Calculations with MACE-MPA-0 in MACE 0.3.16 supplied the density and mean nearest-neighbour distance shown here for 8 crystals of space group Cmcm. Unlike the other columns, the mean atomic mass comes directly from the formula, not from calculation.

<table>
<tr><th>crystal</th><th>density (g/cm³)</th><th>mean nearest-neighbour distance (Å)</th><th>mean atomic mass (u)</th></tr>
<tr><td>CsBaI3</td><td>3.9</td><td>3.559</td><td>130.19</td></tr>
<tr><td>MgAl2Cu</td><td>3.6</td><td>2.545</td><td>35.45</td></tr>
<tr><td>RbFe2S3</td><td>3.7</td><td>2.343</td><td>48.89</td></tr>
<tr><td>SrSnO3</td><td>6.1</td><td>2.193</td><td>50.87</td></tr>
<tr><td>La3TaO7</td><td>7.0</td><td>2.172</td><td>64.52</td></tr>
<tr><td>TaB</td><td>14.0</td><td>2.155</td><td>95.88</td></tr>
<tr><td>NbB</td><td>7.5</td><td>2.151</td><td>51.86</td></tr>
<tr><td>VB</td><td>5.6</td><td>2.015</td><td>30.88</td></tr>
</table>

- Crystals with a higher density mostly have a smaller mean nearest-neighbour distance, though there are exceptions.
- La3TaO7 and VB run against this tendency: La3TaO7 has the higher density of the two (7.0 g/cm³ against 5.6 g/cm³), yet its mean nearest-neighbour distance is larger (2.172 Å against 2.015 Å).
- For VB 2.015 Å, NbB 2.151 Å, TaB 2.155 Å, where one element moves down its group, the mean nearest-neighbour distance goes up at every step.
- Values of mean nearest-neighbour distance range from 2.015 Å for VB up to 3.559 Å for CsBaI3.